Maximum shift of a host atom and defect formation energy of point defects in crystals that contain nickel

Using PET-OMat-S as implemented in UPET, we obtain the maximum shift of a host atom and defect formation energy of 11 point defects in crystals that contain nickel, shown in the table.

| crystal | crystal structure | defect | max. shift of a host atom (Å) | defect formation energy (eV) |
|---|---|---|---|---|
| Ni3Pd | Cu3Au type | Pd-on-Ni antisite, cell of 32 atoms | 0.05 | 0.15 |
| Fe2CoNiB4 | Pm | Co vacancy, cell of 31 atoms | 0.07 | 1.79 |
| FeNiPt2 | P4/mmm | Fe vacancy, cell of 31 atoms | 0.03 | 1.33 |
| Co2NiPt | Pmmm | H interstitial, cell of 33 atoms | 0.05 | 0.42 |
| Ti2Ni | antifluorite | Ni vacancy, cell of 23 atoms | 0.13 | 1.96 |
| YNiBi | half-Heusler | Bi interstitial, cell of 25 atoms | 0.24 | 4.46 |
| Al4Ni3Pt | P4/mmm | Al-on-Pt antisite, cell of 32 atoms | 0.09 | 1.79 |
| Ni | fcc | Ni interstitial, cell of 28 atoms | 0.33 | 5.66 |
| NiCuSe2 | P3m1 | Se-on-Cu antisite (site 1 of 3), cell of 36 atoms | 0.42 | 0.93 |
| CoNiSi4 | R-3m | Si vacancy (next to 1 Co and 3 Ni), cell of 35 atoms | 0.08 | 1.68 |
| AlNiCu | P3m1 | Ni-on-Cu antisite, cell of 27 atoms | 0.03 | -0.30 |

- A higher defect formation energy largely goes together with a larger maximum shift of a host atom, though not for every pair of crystals.
- The Co vacancy in Fe2CoNiB4 departs from this trend: its defect formation energy is higher than that of the Se-on-Cu antisite in NiCuSe2 (1.79 eV against 0.93 eV), yet its maximum shift of a host atom is smaller (0.07 Å against 0.42 Å).
- The Fe vacancy in FeNiPt2 also departs from the trend. It has the higher defect formation energy (1.33 eV against 0.15 eV for the Pd-on-Ni antisite in Ni3Pd), yet its maximum shift of a host atom is smaller (0.03 Å against 0.05 Å).